The following table gives minimum direct gap and mean nearest-neighbour distance for each of 8 sheets that contain niobium, as calculated at the PBE+D3(BJ) level in VASP.

| crystal | form | minimum direct gap (eV) | mean nearest-neighbour distance (Å) |
|---|---|---|---|
| NbInP2Br2 | 2 layers | 0.64 | 2.532 |
| NbAlAs2Br2 | single layer | 0.76 | 2.529 |
| NbI2O | 2 layers | 0.78 | 2.347 |
| ScNbP2Br2 | 3 layers | 0.89 | 2.511 |
| NbSbC2 | turned 180°, Sb over Sb | 1.19 | 2.094 |
| LaNbN2Cl2 | single layer | 1.85 | 2.322 |
| NbAlBr2N2 | single layer | 1.98 | 2.190 |
| TaNbMo2O11 | 2 layers | 2.35 | 1.813 |

At the upper end of the mean nearest-neighbour distance column stands NbInP2Br2 with 2.532 Å. At the lower end stands TaNbMo2O11 with 1.813 Å. There is a general tendency for the mean nearest-neighbour distance to be smaller in crystals whose minimum direct gap is larger. Not every pair follows the rule. For ScNbP2Br2 the minimum direct gap is 0.89 eV and for NbI2O it is 0.78 eV, yet the mean nearest-neighbour distance of ScNbP2Br2 (2.511 Å) is larger than that of NbI2O (2.347 Å).